In VASP 6.6.1, with PBE, the band gaps were calculated for 8 crystals with the zinc-blende structure, and the table reports the results. The crystal structures had been relaxed with PBEsol before these calculations. From the formula alone follows the mean atomic mass, which is therefore not a calculated quantity.

| crystal | mean atomic mass (u) | band gap (eV) |
|---|---|---|
| CuCl | 49.50 | 0.656 |
| NbC | 52.46 | 0.000 |
| MoC | 53.98 | 0.000 |
| ScAs | 59.94 | 1.537 |
| PdSi | 67.25 | 0.000 |
| CdS | 72.23 | 1.167 |
| AlSb | 74.37 | 1.215 |
| HgTe | 164.09 | 0.000 |

In this table, the band gap and the mean atomic mass show no clear relation.